Calculated band gap and maximum zone-centre phonon frequency without LO shift of crystals that contain sulfur

For this report I calculated the band gap and maximum zone-centre phonon frequency without LO shift of 14 crystals that contain sulfur, using PBE+D3(BJ) in VASP, and the results are gathered in the table below. Unlike the other columns, the mean atomic mass comes straight from the formula rather than from the calculations.

| crystal | band gap (eV) | mean atomic mass (u) | max. phonon at Γ, no LO shift (cm⁻¹) |
|---|---|---|---|
| SiS2 (Ibam) | 2.628 | 30.7 | 611.8 |
| WMo3S8 (Cm) | 0.814 | 60.7 | 467.2 |
| ReMoSe2S2 (P-6m2) | 0.000 | 84.0 | 447.6 |
| NbS2 (R-3m) | 0.000 | 52.3 | 403.3 |
| SnS2 (P4_2/nmc) | 0.912 | 60.9 | 375.1 |
| ZrTiS4 (P3m1) | 0.262 | 44.6 | 365.0 |
| Re2Se3S (P-6m2) | 0.000 | 106.9 | 363.8 |
| Ti2Se3S (P3m1) | 0.000 | 60.8 | 356.7 |
| Pt4SeS7 (P3m1) | 0.000 | 90.3 | 351.3 |
| SbSBr (Pnma) | 1.623 | 77.9 | 313.7 |
| BiSbS2I2 (Pmn2_1) | 1.560 | 108.1 | 311.6 |
| InSbS3 (R3m) | 0.751 | 66.6 | 289.3 |
| BiSBr (Pnma) | 1.902 | 107.0 | 285.6 |
| Sb4Te3S3 (C2/m) | 0.000 | 96.6 | 245.6 |

Of the crystals in the table, SiS2 has the highest maximum zone-centre phonon frequency without LO shift (611.8 cm⁻¹) and Sb4Te3S3 has the lowest maximum zone-centre phonon frequency without LO shift (245.6 cm⁻¹). Crystals whose maximum zone-centre phonon frequency without LO shift is higher mostly turn out to have a lower mean atomic mass. Re2Se3S and InSbS3 are a case where the tendency fails, since Re2Se3S has the higher maximum zone-centre phonon frequency without LO shift (363.8 cm⁻¹ compared with 289.3 cm⁻¹) but a mean atomic mass that is higher (106.9 u compared with 66.6 u).

With PBE+D3(BJ), calculated band gaps tend to be smaller than the measured values.